VASP calculations at the PBEsol level gave the maximum gap near the Fermi level, maximum shift of a host atom, outward shift of the neighbours and defect formation energy of the 11 sodium vacancies listed here.

| crystal | crystal structure | defect | max. gap near the Fermi level (eV) | max. shift of a host atom (Å) | mean outward shift of neighbours (Å) | defect formation energy (eV) |
|---|---|---|---|---|---|---|
| Na3BrCl2 | I4/mmm | Na vacancy (next to 4 Br and 2 Cl), cell of 29 atoms | 4.578 | 0.12 | −0.01 | 4.52 |
| NaS | P6_3/mmc | Na vacancy (site 2 of 2), +1% biaxial strain in the (0001) plane, cell of 31 atoms | 1.301 | 0.12 | 0.01 | 2.30 |
| Na2Cd3S4 | P-43m | Na vacancy (site 1 of 2), cell of 35 atoms | 1.334 | 0.11 | −0.05 | 2.22 |
| KNaTiO3 | C2/c | Na vacancy, cell of 35 atoms | 3.638 | 0.26 | 0.06 | 4.11 |
| NaCl | rock salt | Na vacancy, cell of 53 atoms | 5.041 | 0.10 | 0.10 | 1.35 |
| NaNbO3 | R-3 | Na vacancy, cell of 39 atoms | 4.024 | 0.16 | 0.07 | 5.14 |
| Na2TaNbO6 | C2 | Na vacancy (site 2 of 2), cell of 29 atoms | 3.876 | 0.51 | −0.04 | 4.63 |
| Na2WO4 | spinel | Na vacancy, cell of 27 atoms | 4.959 | 0.13 | 0.10 | 5.13 |
| Na2Zn3Te4 | P-43m | Na vacancy (site 1 of 2), cell of 35 atoms | 0.859 | 0.38 | −0.38 | 1.61 |
| NaF | rock salt | Na vacancy, cell of 31 atoms | 6.344 | 0.13 | 0.13 | 0.76 |
| Na2Sb4O11 | R-3c | Na vacancy, cell of 33 atoms | 0.870 | 0.08 | 0.05 | 5.20 |

The Na vacancy in Na2TaNbO6 has the largest maximum shift of a host atom in the table (0.51 Å), and the Na vacancy in Na2Sb4O11 has the smallest (0.08 Å). The outward shift of the neighbours does not follow the maximum shift of a host atom in any clear way here.

Each defect is neutral, and its energy assumes that atoms are exchanged with the pure elements.